I ran PET-OMAD-S calculations in UPET 0.3.1 for 9 crystals that contain magnesium, and the table below gives the Young's modulus and transverse speed of sound that came out of them.

```
crystal         structure  Young's modulus (GPa)  transverse speed of sound (km/s)
Na8MgIn3Pb4         P-6m2                     22                              1.32
MgHgS2               P3m1                     41                              1.72
Mg2Pb        antifluorite                     62                              2.18
Mg4TlSb              R-3m                     64                              2.37
Ba3MgS4             Pm-3m                     68                              2.59
MgZn3O4                Cm                    109                              2.83
MgTiIn2N4           P-6m2                    136                              2.99
Na2Mg3P2S          P4/mmm                     75                              3.55
Mg3ZnSi4N8             P1                    261                              5.40
```

The Young's modulus and the transverse speed of sound broadly go together here, so that a higher Young's modulus usually comes with a higher transverse speed of sound. Not every pair fits, though. MgZn3O4 has a Young's modulus of 109 GPa and Na2Mg3P2S one of 75 GPa, so MgZn3O4 is the one with the higher Young's modulus, and still its transverse speed of sound of 2.83 km/s is lower than the 3.55 km/s of Na2Mg3P2S.

It is worth remembering that some of these crystals exist only on paper, and calculations of this kind don't show whether all of them can be made.